## Calculated densities of states near the Fermi level for crystals that contain indium

For 9 crystals that contain indium, the table gives the densities of states near the Fermi level as calculated with LDA in Quantum ESPRESSO. The calculations start from crystal structures that PBE+D3(BJ) has already relaxed. Unlike the other columns, the mean atomic mass is not a calculated result but follows from the formula.

\begin{tabular}{lrrr}
\hline
crystal & structure & DOS within 0.2 eV of the Fermi level (states/eV per atom) & mean atomic mass (u) \\
\hline
AlInB2N4 & P3m1 & 0.319 & 27.4 \\
InB3PN3 & P3m1 & 0.270 & 27.5 \\
AlInO2 & P4/mmm & 0.229 & 43.4 \\
InCuAsCl & R3m & 0.399 & 72.2 \\
InAuO2 & P3m1 & 0.538 & 85.9 \\
InSe & zinc blende & 0.591 & 96.9 \\
InSe & rock salt & 0.490 & 96.9 \\
Ga3InTe4 & P3m1 & 0.033 & 104.3 \\
InTe & NiAs type & 0.341 & 121.2 \\
\hline
\end{tabular}

The mean atomic mass does not follow the density of states near the Fermi level in any clear way across these crystals. InSe (zinc blende) has the highest density of states near the Fermi level in the table, 0.591 states/eV per atom, and Ga3InTe4 has the lowest density of states near the Fermi level, 0.033 states/eV per atom.